# Table of crystals of space group Imm2 with transverse speed of sound and bulk modulus

For 11 crystals of space group Imm2 I calculated the transverse speed of sound and bulk modulus with PET-OMAD-S+D3(BJ), using UPET 0.3.1, and collected the results in the table below.

| crystal | transverse speed of sound (km/s) | bulk modulus (GPa) |
|---|---|---|
| Al4GaP5 | 3.9 | 87 |
| Al5As2P3 | 3.6 | 81 |
| Al6GaAs6P | 3.1 | 74 |
| In3AsP2 | 2.4 | 66 |
| Al2In3As5 | 2.3 | 64 |
| ZnCd2Se3 | 1.8 | 59 |
| In3SbAsP | 2.0 | 57 |
| GaIn2Sb2As | 1.9 | 52 |
| Zn2CdHg2Te5 | 1.5 | 49 |
| ZnHg2Te3 | 1.3 | 48 |
| GaIn2Sb3 | 1.9 | 47 |

Transverse speed of sound and bulk modulus broadly move in the same direction in this set: a higher transverse speed of sound tends to come with a higher bulk modulus. GaIn2Sb3 and Zn2CdHg2Te5 go against the trend. The transverse speed of sound is higher for GaIn2Sb3 (1.9 km/s versus 1.5 km/s), but the bulk modulus of GaIn2Sb3 (47 GPa) is lower than that of Zn2CdHg2Te5 (49 GPa). Among the 4 crystals that contain aluminium, the mean bulk modulus is 76 GPa. The remaining crystals give 54 GPa.